**Summary: longitudinal speed of sound, elastic constant C13 and transverse speed of sound of crystals of space group R3m**

I calculated the longitudinal speed of sound, elastic constant C13 and transverse speed of sound of 10 crystals of space group R3m with PET-MAD-S 1.6+D3(BJ), using UPET, and the values are collected below.

| crystal | longitudinal speed of sound (km/s) | C13 (GPa) | transverse speed of sound (km/s) |
|---|---|---|---|
| Zn5Te3Se2 | 3.997 | 29.82 | 2.193 |
| Al4SbAs3 | 5.372 | 33.36 | 3.033 |
| Al5SbAs3P | 5.676 | 35.06 | 3.207 |
| Al3GaAs3P | 5.775 | 35.66 | 3.298 |
| In6BAs7 | 4.066 | 36.22 | 2.084 |
| Al4GaAsP4 | 6.840 | 38.51 | 3.928 |
| ZnHgSeS | 3.588 | 44.10 | 1.712 |
| B7Sb4P3 | 7.265 | 44.84 | 4.501 |
| ZrSiC2 | 7.301 | 97.34 | 3.657 |
| ZnSiN2 | 8.157 | 99.84 | 4.520 |

Of all entries, ZnSiN2 shows the highest elastic constant C13, at 99.84 GPa, while the lowest elastic constant C13 belongs to Zn5Te3Se2, at 29.82 GPa. The longitudinal speed of sound and the elastic constant C13 tend to go together: a higher longitudinal speed of sound mostly comes with a higher elastic constant C13. This does not hold for Al5SbAs3P and ZnHgSeS. With 5.676 km/s against 3.588 km/s, Al5SbAs3P has the higher longitudinal speed of sound, yet its elastic constant C13 is lower: 35.06 GPa against 44.10 GPa. Taking the 5 crystals that contain arsenic separately, I get a mean elastic constant C13 of 35.76 GPa. The other crystals average 63.19 GPa. The longitudinal speed of sound hardly separates B7Sb4P3 (7.265 km/s) from ZrSiC2 (7.301 km/s), but the elastic constant C13 does, at 44.84 GPa and 97.34 GPa. Whether every crystal here can be made is not something these calculations show. Some of them exist only on paper.